For 15 crystals of four elements we calculated densities of states near the Fermi level with SCAN, using VASP, and collected the results in the table. All structures used here come from a prior relaxation with r2SCAN. Unlike the other columns, the mean atomic mass comes from the formula and was not calculated.

```
crystal,structure,mean atomic mass (u),DOS within 0.2 eV of the Fermi level (states/eV per atom)
GaIn2As2P5,R3m,60.41,0.093
TaNbVN3,Amm2,61.14,0.109
RuPbBi2O6,Pmm2,82.22,0.199
Sr2ZrNbO6,I4/m,45.54,0.240
TaNb2CN2,Imm2,67.80,0.263
SnSb2Te2Se2,R-3m,110.77,0.267
Ti2Al2RhRu3,P4/mmm,69.48,0.297
In2NiCu4Ag,Pm,81.30,0.371
NiCu4AgBi2,Pm,104.84,0.378
HfNiRuSi2,Cccm,78.88,0.392
Al4CoNiRu2,Cmmm,53.46,0.420
FeCoPdPt,Pmmm,104.07,0.448
HfCoNiSi2,Cmme,70.46,0.511
Mg2Co3Cu3C2,P-4m2,44.01,0.528
IrRu5WMo,Amm2,122.17,0.807
```

In this table, the mean atomic mass and the density of states near the Fermi level are not related in any clear way. No crystal here exceeds the density of states near the Fermi level of IrRu5WMo, which is 0.807 states/eV per atom, and none falls below that of GaIn2As2P5, which is 0.093 states/eV per atom. Of the crystals in the table, 3 contain niobium. Their mean density of states near the Fermi level is 0.204 states/eV per atom, and that of the others is 0.393 states/eV per atom.